This table reports the mean nearest-neighbour distance, elastic constant C11 and elastic constant C33 of 7 crystals of space group P4/mmm that contain bromine, calculated with PET-OMat-S using UPET 0.3.1.

| crystal | mean nearest-neighbour distance (Å) | C11 (GPa) | C33 (GPa) |
|---|---|---|---|
| Cs2CdPbBr5Cl | 3.07 | 34 | 43.81 |
| Li2IBr | 2.88 | 42 | 37.34 |
| MgCuAsBr | 2.62 | 45 | 132.42 |
| Cs2ZnPbBr6 | 2.97 | 39 | 39.92 |
| MgCuSbBr | 2.67 | 46 | 142.50 |
| K3BaSe2Br | 3.29 | 44 | 50.10 |
| MgCuPBr | 2.59 | 63 | 138.36 |

Among these crystals, MgCuSbBr has the highest elastic constant C33, 142.50 GPa, and Li2IBr the lowest elastic constant C33, 37.34 GPa. In most cases, a higher elastic constant C11 goes together with a higher elastic constant C33.

One deviation concerns Li2IBr and Cs2CdPbBr5Cl, where the elastic constant C11 is higher for Li2IBr (42 GPa, compared with 34 GPa for Cs2CdPbBr5Cl) but the elastic constant C33 of Li2IBr (37.34 GPa) is lower than that of Cs2CdPbBr5Cl (43.81 GPa). Averaged over the 3 entries that contain copper, the elastic constant C33 is 137.76 GPa, whereas the remaining crystals average 42.79 GPa. No uniform trend of the elastic constant C33 accompanies the steps down the group in MgCuPBr 138.36 GPa, MgCuAsBr 132.42 GPa, MgCuSbBr 142.50 GPa. Some of these crystals exist only on paper, and calculations of this kind cannot show whether all of them can be made.